Record of Poisson's ratio, elastic constant C44, elastic constant C33 and elastic constant C12 for crystals of space group P4/mmm that contain silicon

Below: Poisson's ratio, elastic constant C44, elastic constant C33 and elastic constant C12 for 11 crystals of space group P4/mmm that contain silicon, as calculated with PBEsol in GPAW.

| crystal | Poisson's ratio | C44 (GPa) | C33 (GPa) | C12 (GPa) |
|---|---|---|---|---|
| Pd2SiGe | 0.4425 | 7.08 | 125 | 132.2 |
| LuIn2Si | 0.3089 | 35.66 | 104 | 56.3 |
| ZrHfSiB | 0.2860 | 40.38 | 354 | 157.5 |
| Mg4SiGe | 0.1873 | 43.20 | 115 | 29.4 |
| Ru2SiGe | 0.3254 | 72.44 | 464 | 143.9 |
| NiRu2Si2Ge | 0.3398 | 75.85 | 401 | 150.7 |
| CoWSi2Ge2 | 0.2683 | 81.64 | 351 | 129.4 |
| MnSi2 | 0.2640 | 111.11 | 380 | 44.8 |
| ZnRu2Si | 0.2952 | 132.58 | 310 | 184.4 |
| TaWSi2Ge2 | 0.1855 | 187.02 | 427 | 144.0 |
| VWSi2Ge2 | 0.1799 | 189.75 | 417 | 140.2 |

The Poisson's ratio ranged from 0.1799 for VWSi2Ge2 up to 0.4425 for Pd2SiGe. A higher Poisson's ratio tended to go with a lower elastic constant C44 in this table. ZnRu2Si and Mg4SiGe were one exception. Although ZnRu2Si had the higher Poisson's ratio (0.2952, against 0.1873 for Mg4SiGe), its elastic constant C44 of 132.58 GPa was higher than the 43.20 GPa of Mg4SiGe. The comparison of NiRu2Si2Ge with ZrHfSiB likewise gave an exception. With 0.3398, NiRu2Si2Ge had the higher Poisson's ratio (0.2860 for ZrHfSiB), but its elastic constant C44 (75.85 GPa) was higher than that of ZrHfSiB (40.38 GPa).

These calculations did not show whether all of these crystals can be made. Some of them exist only on paper.